We collect here the minimum direct gap, mean nearest-neighbour distance and effective hole mass of 7 crystals that contain indium. Each value was computed with PBEsol using the unnamed plane-wave code.

| crystal | minimum direct gap (eV) | mean nearest-neighbour distance (Å) | hole mass (mₑ) |
|---|---|---|---|
| AlInC3N6 (R3c) | 2.356 | 1.3840 | 1.57 |
| MgGaInS4 (R3m) | 1.187 | 2.4318 | 1.09 |
| InAg2BS4 (I-4) | 1.251 | 2.1461 | 0.71 |
| YAl3In2N6 (P3m1) | 1.591 | 2.1695 | 0.64 |
| Al5In3P8 (Cm) | 1.503 | 2.3938 | 0.29 |
| Ga3InP4 (P3m1) | 0.827 | 2.3778 | 0.26 |
| AlGaIn2As3P (Cm) | 0.450 | 2.4532 | 0.09 |

Across the table, the mean nearest-neighbour distance is largest for AlGaIn2As3P and smallest for AlInC3N6. The two values are 2.4532 Å and 1.3840 Å. In most cases, a larger minimum direct gap goes with a smaller mean nearest-neighbour distance. The trend does not hold for MgGaInS4 relative to Ga3InP4. The minimum direct gap is larger for MgGaInS4 (1.187 eV) than for Ga3InP4 (0.827 eV). The mean nearest-neighbour distance of MgGaInS4 (2.4318 Å) is nonetheless larger than that of Ga3InP4 (2.3778 Å).